Calculated values: density of states near the Fermi level and maximum atomic spin moment of point defects in crystals that contain gold

Calculation setup: PBEsol, code GPAW. The table gives density of states near the Fermi level and maximum atomic spin moment for 8 point defects in crystals that contain gold.

```
crystal   crystal structure                                    defect  DOS within 0.4 eV of the Fermi level (states/eV per atom)  max. spin moment of an atom (μB)
In2CoAu2               P3m1  far pair of Cu dopants, cell of 30 atoms                                                       0.78                             0.984
Co3Au            Cu3Au type              Au vacancy, cell of 31 atoms                                                       1.18                             1.760
MnAuSn         half-Heusler                                  12.5% Zn                                                       0.32                             3.814
Au                      fcc                                  6.25% Co                                                       0.45                             1.801
MnAu              CsCl type              Mn vacancy, cell of 31 atoms                                                       0.59                             3.788
Li2GaAu               F-43m                Mn-doped, cell of 32 atoms                                                       0.33                             3.422
TiAu2                I4/mmm                Nb-doped, cell of 27 atoms                                                       0.71                             0.276
Au5Sn                   R32                 V-doped, cell of 24 atoms                                                       0.38                             2.149
```

Sorting by maximum atomic spin moment roughly reverses the order by density of states near the Fermi level, with a larger maximum atomic spin moment usually meaning a lower density of states near the Fermi level. The Au vacancy in Co3Au goes against this: its maximum atomic spin moment is larger than that of Nb-doped TiAu2 (1.760 μB against 0.276 μB), yet its density of states near the Fermi level is higher (1.18 states/eV per atom against 0.71 states/eV per atom). A further exception is the Mn vacancy in MnAu against V-doped Au5Sn. The Mn vacancy in MnAu has 3.788 μB for maximum atomic spin moment and V-doped Au5Sn has 2.149 μB, so the Mn vacancy in MnAu has the larger maximum atomic spin moment, while the density of states near the Fermi level of the Mn vacancy in MnAu (0.59 states/eV per atom) is higher than that of V-doped Au5Sn (0.38 states/eV per atom). Density of states near the Fermi level ranges from 0.32 states/eV per atom for MnAuSn with 12.5% Zn to 1.18 states/eV per atom for the Au vacancy in Co3Au.